The band gaps of crystals that contain strontium

The values in the table below are the band gaps of 9 crystals that contain strontium, calculated with LDA using FLEUR MaX-R8.1. The crystal structures themselves had been relaxed beforehand with r2SCAN. The column with the mean atomic mass needs no calculation, as it is fixed by the formula. Keep in mind that LDA usually gives band gaps smaller than those measured.

| crystal | structure | mean atomic mass (u) | band gap (eV) |
|---|---|---|---|
| SrAl2Bi2 | P6_3/mmc | 111.9 | 0.000 |
| BaSr4 | R-3m | 97.6 | 0.000 |
| SrZn2Ge2 | I4/mmm | 72.7 | 0.000 |
| Ba2SrO3 | Cmcm | 68.4 | 2.539 |
| Sr2LaHfO6 | Fm-3m | 58.9 | 0.000 |
| Sr2LaNbO6 | Fm-3m | 50.3 | 3.063 |
| Sr2NbGaO6 | Fm-3m | 43.4 | 3.316 |
| BaSrTi2O6 | P4/mmm | 41.7 | 1.744 |
| Sr2ScNbO6 | I4/m | 40.9 | 2.983 |

- The band gap tends to move opposite to the mean atomic mass, in the sense that crystals whose mean atomic mass is higher mostly have a smaller band gap.
- An example that does not follow the pattern is Sr2LaNbO6, whose mean atomic mass of 50.3 u exceeds the 41.7 u of BaSrTi2O6, while the band gap of Sr2LaNbO6 (3.063 eV) is larger than that of BaSrTi2O6 (1.744 eV).
- Among the crystals that contain niobium, of which there are 3, the mean band gap comes to 3.121 eV. The other crystals have a mean of 0.714 eV.